The table lists formation energy, band gap and minimum optical phonon frequency for 10 crystals that contain oxygen, calculated with PBEsol in the unnamed code.

| crystal | formation energy (eV/atom) | band gap (eV) | min. optical phonon at Γ (cm⁻¹) |
|---|---|---|---|
| Ta2NbPO10 (Pmm2) | -2.40 | 0.6 | -531 |
| LuMg2TaO6 (P4/mmm) | -2.39 | 0.0 | -324 |
| ScNbSn2O6 (P4/mmm) | -2.22 | 1.0 | -222 |
| Si3SnO8 (P-4m2) | -2.40 | 3.6 | -131 |
| Ba2ScAl3O8 (P3) | -3.10 | 3.7 | -66 |
| Mg2CuHg3O6 (C2/m) | -1.16 | 0.0 | -34 |
| SrCuSeO (Cmcm) | -1.29 | 0.0 | 34 |
| Ga2AgAuO4 (P-6m2) | -1.26 | 0.0 | 43 |
| Zr2GeSnO8 (I-4) | -2.61 | 3.5 | 52 |
| TaMoO4 (Cmmm) | -2.28 | 0.0 | 127 |

Of the crystals listed, 3 contain tin. Their mean band gap is 2.7 eV, that of the others 0.6 eV. Sorting by band gap roughly reverses the order by formation energy: the larger the band gap, the lower the formation energy, on the whole. Exceptions exist, among them ScNbSn2O6 and LuMg2TaO6. The band gap of ScNbSn2O6 is larger (1.0 eV versus 0.0 eV), while its formation energy is higher (-2.22 eV/atom versus -2.39 eV/atom).

Negative entries in the table mark imaginary frequencies. They show that this form of the structure is not stable.